The following table presents calculated values of the elastic constant C44, band gap and elastic constant C13 for 13 crystals that contain phosphorus. The calculations were performed in VASP 6.6.1 with LDA.

```
crystal     structure  C44 (GPa)  band gap (eV)  C13 (GPa)
AlBP2             R3m      62.30           0.33      54.98
Al2PN           P-4m2      87.04           0.00     106.79
TaP            I4_1md     116.08           0.00     151.42
WP            WC type     194.74           0.00     192.51
BP               R-3m     144.57           0.68      40.31
InP              R-3m      26.90           0.49      30.68
Al2GaSbP2        P3m1      33.74           0.00      39.35
Al3SbAsP         P3m1      32.41           0.39      38.13
In3AsP2         I-4m2      42.41           0.24      53.31
Al2GaInP4        P3m1      34.48           1.11      43.25
Al3Ga3As5P       P3m1      38.97           1.03      38.90
In5SbAs2P2      I-4m2      36.44           0.00      47.91
GaIn2P3         I-4m2      50.66           0.79      59.17
```

Crystals with a higher elastic constant C44 tend to have a higher elastic constant C13 as well, although the relation is not strict. The tendency does not hold for BP and GaIn2P3. The elastic constant C44 is 144.57 GPa for BP and 50.66 GPa for GaIn2P3, but the elastic constant C13 of BP, 40.31 GPa, is lower than the 59.17 GPa of GaIn2P3. Among these crystals, the elastic constant C44 is highest for WP (194.74 GPa) and lowest for InP (26.90 GPa). The 5 crystals that contain indium have a mean elastic constant C44 of 38.18 GPa, against 88.73 GPa for the remaining crystals.